**Calculated values of band gap and bulk modulus across crystals of two elements**

For 9 crystals of two elements, we calculated the band gap and bulk modulus with Hartree–Fock, using the unnamed code, and the results are collected in the table below. The mean atomic mass listed here is fixed by the formula and is therefore not an outcome of the calculations.

```
crystal     structure  band gap (eV)  mean atomic mass (u)  bulk modulus (GPa)
K2S      antifluorite           8.61                    37                17.7
Li2Te    antifluorite           8.35                    47                24.0
Li2O     antifluorite          15.07                    10                95.1
SrF2         fluorite          18.40                    42                68.5
K2Te     antifluorite           7.58                    69                12.0
PbF2         fluorite          12.78                    82                64.7
Li2S     antifluorite          10.45                    15                40.0
AlSb      zinc blende           6.56                    74                60.3
K2O      antifluorite           9.92                    31                32.3
```

The highest bulk modulus in the table belongs to Li2O (95.1 GPa), and the lowest belongs to K2Te (12.0 GPa). The bulk modulus and the band gap largely move together, so a higher bulk modulus mostly comes with a larger band gap. An exception is AlSb: its bulk modulus is higher than that of K2S (60.3 GPa against 17.7 GPa), yet its band gap is smaller (6.56 eV against 8.61 eV). The 3 crystals that contain potassium have a mean bulk modulus of 20.7 GPa, while the others average 58.8 GPa.